# Calculated ionisation energy and minimum direct gap of films that contain oxygen

The values below are ionisation energy and minimum direct gap of 9 films that contain oxygen, computed with AM05 as implemented in SIESTA.

```json
[
  {"crystal": "GeO2(0001)", "crystal structure": "P3_221", "film": "7.6 Å", "ionisation energy (eV)": 8.10, "minimum direct gap (eV)": 2.58},
  {"crystal": "In2O3(0001)", "crystal structure": "R-3c", "film": "9.8 Å", "ionisation energy (eV)": 6.92, "minimum direct gap (eV)": 1.48},
  {"crystal": "TiSnO4(100)", "crystal structure": "I-4m2", "film": "5.8 Å", "ionisation energy (eV)": 6.32, "minimum direct gap (eV)": 2.25},
  {"crystal": "ZnO(10-10)", "crystal structure": "–", "film": "8 Å, O at the surface", "ionisation energy (eV)": 5.90, "minimum direct gap (eV)": 1.23},
  {"crystal": "Ta2O5(010)", "crystal structure": "Cmmm", "film": "13.1 Å", "ionisation energy (eV)": 5.31, "minimum direct gap (eV)": 1.88},
  {"crystal": "Cu2O(111)", "crystal structure": "Pn-3m", "film": "4.9 Å", "ionisation energy (eV)": 5.23, "minimum direct gap (eV)": 0.88},
  {"crystal": "HfO2(110)", "crystal structure": "I4_1/amd", "film": "4.2 Å", "ionisation energy (eV)": 5.11, "minimum direct gap (eV)": 3.02},
  {"crystal": "LaLuO3(11-20)", "crystal structure": "P3m1", "film": "3.7 Å", "ionisation energy (eV)": 4.25, "minimum direct gap (eV)": 3.47},
  {"crystal": "RbLaO2(11-20)", "crystal structure": "R-3m", "film": "5.6 Å", "ionisation energy (eV)": 2.33, "minimum direct gap (eV)": 1.97}
]
```

The largest minimum direct gap in the table belongs to LaLuO3(11-20) (3.47 eV), the smallest to Cu2O(111) (0.88 eV). The data give no sign of a clear connection between ionisation energy and minimum direct gap.